Point defects in crystals that contain fluorine: maximum atomic spin moment and gap between filled and empty levels

The table lists the maximum atomic spin moment and gap between filled and empty levels of 10 point defects in crystals that contain fluorine, calculated with PBE in CP2K. Relaxation of the structures was done first, with PBEsol.

| crystal | crystal structure | defect | max. spin moment of an atom (μB) | gap between filled and empty levels (eV) |
|---|---|---|---|---|
| VF2 | rutile | F vacancy, +0.5% biaxial strain in the (001) plane, cell of 23 atoms | 3.4 | 0.00 |
| RbYF4 | R-3m | Zr-doped, cell of 24 atoms | 1.1 | 0.00 |
| Rb2NiF6 | Fm-3m | 16.7% O | 0.9 | 0.00 |
| Pb2BrClF2 | P4mm | F vacancy, cell of 23 atoms | 0.3 | 0.15 |
| NiF2 | rutile | Se-doped, −0.8% biaxial strain in the (001) plane, cell of 24 atoms | 1.6 | 0.23 |
| PbF2 | Immm | 12.5% O, +1.6% biaxial strain in the (110) plane | 0.4 | 0.45 |
| AlTlF4 | I4/mcm | O-doped, cell of 24 atoms | 0.5 | 0.48 |
| Fe2TeSO8F2 | C2 | Ni-doped, cell of 28 atoms | 4.1 | 0.63 |
| BaSrI2F2 | P2_1/m | S-doped, cell of 24 atoms | 0.7 | 0.83 |
| Li2MnF4 | Cmmm | F vacancy (4-fold site), cell of 27 atoms | 4.9 | 1.03 |

Gap between filled and empty levels does not follow maximum atomic spin moment in any clear way across these crystals.